Here we compare mean nearest-neighbour distance, elastic constant C44 and elastic constant C11 for 13 crystals that contain cobalt. The values come from calculations with EAM, run in LAMMPS.

| crystal | mean nearest-neighbour distance (Å) | C44 (GPa) | C11 (GPa) |
|---|---|---|---|
| CoW15 (Pm-3m) | 2.72 | 153 | 473.6 |
| FeCo2Pt3 (P4/mmm) | 2.61 | 95 | 337.2 |
| CoCuAu (P3m1) | 2.59 | 37 | 213.7 |
| Fe5Co2Pd3 (P4/mmm) | 2.53 | 95 | 233.5 |
| FeCo3Cu3W (P-4m2) | 2.53 | 85 | 136.7 |
| Co3NiCu4 (P4/mmm) | 2.52 | 97 | 265.2 |
| Fe2CoNi (I4/mmm) | 2.51 | 97 | 153.6 |
| Fe4CoNi3 (R3m) | 2.51 | 44 | 258.8 |
| CoNiCuMo (I-4m2) | 2.51 | 73 | 111.3 |
| Fe2Co2Ni3Pt (P4mm) | 2.50 | 102 | 208.9 |
| CoNi6Pt (P4/mmm) | 2.49 | 112 | 252.8 |
| Fe2Co2NiPd (P4/mmm) | 2.47 | 109 | 190.4 |
| CoNi2 (CdI2 type) | 2.44 | 67 | 311.0 |

No clear link between elastic constant C44 and elastic constant C11 appears here. The highest elastic constant C44 belongs to CoW15 (153 GPa). The lowest elastic constant C44 belongs to CoCuAu (37 GPa).

Whether each crystal can be made is a separate question. Calculations like these leave it open. Some of the crystals exist only on paper.